# Results for point defects in crystals that contain carbon, maximum shift of a host atom and outward shift of the neighbours

The table below gives the maximum shift of a host atom and outward shift of the neighbours of 8 point defects in crystals that contain carbon, all calculated with MACE-MPA-0 in MACE.

```json
[
  {"crystal": "Hf2CN", "crystal structure": "R-3m", "defect": "N-on-C antisite, cell of 28 atoms", "max. shift of a host atom (Å)": 0.02, "mean outward shift of neighbours (Å)": 0.021},
  {"crystal": "SiC", "crystal structure": "P6_3mc", "defect": "C vacancy (site 2 of 2), cell of 71 atoms", "max. shift of a host atom (Å)": 0.07, "mean outward shift of neighbours (Å)": -0.060},
  {"crystal": "TaVC2", "crystal structure": "I4_1/amd", "defect": "V vacancy, cell of 31 atoms", "max. shift of a host atom (Å)": 0.08, "mean outward shift of neighbours (Å)": 0.079},
  {"crystal": "Ti3CN2", "crystal structure": "P-3m1", "defect": "Ti vacancy (next to 3 C and 3 N), cell of 23 atoms", "max. shift of a host atom (Å)": 0.09, "mean outward shift of neighbours (Å)": 0.061},
  {"crystal": "ZrTa2C3", "crystal structure": "Immm", "defect": "C vacancy (site 2 of 2), cell of 29 atoms", "max. shift of a host atom (Å)": 0.11, "mean outward shift of neighbours (Å)": 0.077},
  {"crystal": "GeC", "crystal structure": "P6_3mc", "defect": "Ge vacancy (site 2 of 2), cell of 31 atoms", "max. shift of a host atom (Å)": 0.21, "mean outward shift of neighbours (Å)": 0.171},
  {"crystal": "Al4C3", "crystal structure": "C2/m", "defect": "C vacancy (5-fold site), +1.2% biaxial strain in the (11-20) plane, cell of 27 atoms", "max. shift of a host atom (Å)": 0.26, "mean outward shift of neighbours (Å)": 0.071},
  {"crystal": "ZrSiC2", "crystal structure": "R3m", "defect": "Zr-on-Si antisite, cell of 28 atoms", "max. shift of a host atom (Å)": 0.28, "mean outward shift of neighbours (Å)": 0.247}
]
```

Of the crystals in the table, the Zr-on-Si antisite in ZrSiC2 has the largest maximum shift of a host atom, 0.28 Å, and the N-on-C antisite in Hf2CN the smallest maximum shift of a host atom, 0.02 Å. In most cases, the crystal with the larger maximum shift of a host atom also has the larger outward shift of the neighbours. Compare the C vacancy in Al4C3 with the V vacancy in TaVC2: maximum shift of a host atom 0.26 Å against 0.08 Å, outward shift of the neighbours 0.071 Å against 0.079 Å. The maximum shift of a host atom of the C vacancy in Al4C3 is larger, and still its outward shift of the neighbours is smaller.